### Band gap, volume per atom and density of crystals that contain sulfur

Calculated band gap, volume per atom and density for 12 crystals that contain sulfur. Method: vdW-DF3-opt1. Code: Quantum ESPRESSO. Not computed: mean atomic mass. It is fixed by the formula.

| crystal | structure | band gap (eV) | mean atomic mass (u) | volume per atom (Å³) | density (g/cm³) |
|---|---|---|---|---|---|
| ZnS | zinc blende | 2.006 | 48.7 | 19.3 | 4.19 |
| Zr2PtS6 | P-31m | 1.110 | 63.3 | 21.4 | 4.92 |
| ZrS3 | P2_1/m | 0.996 | 46.9 | 20.4 | 3.81 |
| ZrTiS6 | Pm | 0.555 | 41.4 | 19.3 | 3.57 |
| Sb2S3 | P-3m1 | 0.348 | 67.9 | 24.5 | 4.61 |
| Cd2HgS3 | P3m1 | 0.270 | 86.9 | 25.2 | 5.72 |
| ZrSeS | P2/m | 0.240 | 67.4 | 23.5 | 4.77 |
| Sc2GeS | R-3m | 0.000 | 48.7 | 18.7 | 4.31 |
| ZnHg3S4 | P-43m | 0.000 | 99.4 | 24.0 | 6.87 |
| TiS | NiAs type | 0.000 | 40.0 | 14.5 | 4.58 |
| KNbS3 | Amm2 | 0.000 | 45.6 | 23.1 | 3.28 |
| Cu3SbS4 | I-42m | 0.000 | 55.1 | 19.2 | 4.77 |

Where the mean atomic mass is higher, the density is mostly higher as well. One case that does not fit: ZrS3 against TiS. The mean atomic mass of ZrS3 is higher (46.9 u against 40.0 u). Its density is lower (3.81 g/cm³ against 4.58 g/cm³).

ZrS3 is the less dense one. Its atoms are heavier than those of TiS. But its volume per atom is 20.4 Å³, against 14.5 Å³. Since density is mass over volume per atom, the extra room decides it. Largest value of density is for ZnHg3S4 (6.87 g/cm³). Smallest is for KNbS3 (3.28 g/cm³).